For 8 crystals that contain aluminium we calculated the minimum direct gaps with G0W0@PBE in ABINIT, and the results are gathered in the table below. The geometries were taken from an earlier relaxation with PBE. The mean atomic mass is not a result of the calculations but follows directly from the chemical formula.

```
crystal	minimum direct gap (eV)	mean atomic mass (u)
AlBN2 (P3m1)	6.30	16.45
AlBN2 (P-4m2)	4.47	16.45
AlN (zinc blende)	5.43	20.49
NbAlO4 (P-4m2)	3.36	30.65
GaAlN2 (P3m1)	3.86	31.18
Al2InN3 (P-3m1)	3.68	35.13
GaAlP2 (P3m1)	2.29	39.66
GaAlAs2 (P3m1)	1.09	61.64
```

The largest minimum direct gap in the table belongs to AlBN2 (P3m1) (6.30 eV), and the smallest to GaAlAs2 (1.09 eV). On the whole, the minimum direct gap runs against the mean atomic mass: where the mean atomic mass is higher, the minimum direct gap tends to be smaller. One exception to this is AlN, which has a higher mean atomic mass than AlBN2 (P-4m2) (20.49 u against 16.45 u), yet its minimum direct gap of 5.43 eV is larger than the 4.47 eV of AlBN2 (P-4m2). The series GaAlN2 3.86 eV, GaAlP2 2.29 eV, GaAlAs2 1.09 eV replaces one element by the next heavier one in its group, and the minimum direct gap decreases each time.